What the table holds is the density of states near the Fermi level and change in volume per atom of 10 point defects in crystals that contain yttrium, and every value comes from an r2SCAN calculation run in GPAW 26.7.0.

```
crystal,crystal structure,defect,DOS within 0.4 eV of the Fermi level (states/eV per atom),change in volume (%)
YB6,Pm-3m,16.7% C,0.227,-3.3
YAl2,cubic Laves,"Ge-doped, cell of 24 atoms",0.420,-0.5
YTi2Ga4,I4/mmm,6.25% Si,0.699,-0.5
YIr2Si2,P4/nmm,25% Zn,0.498,2.4
LaY3Se4,Pm-3m,"Lu-doped, cell of 32 atoms",0.519,-1.8
YGa5Co,P4/mmm,"Ni-doped, cell of 28 atoms",0.326,0.4
YRu3B2,P6/mmm,25% C,0.578,-1.2
YC2,Immm,"Hf-doped, +1% biaxial strain in the (100) plane, cell of 24 atoms",0.257,-1.8
Y2AlSi2,Immm,25% In,0.386,1.9
YOs2,P6_3/mmc,25% Hf,0.867,-2.0
```

Nothing in the table has a change in volume per atom above that of YIr2Si2 with 25% Zn, 2.4 %, or below that of YB6 with 16.7% C, −3.3 %. Here the density of states near the Fermi level doesn't say much about the change in volume per atom, and the two don't line up in any clear way.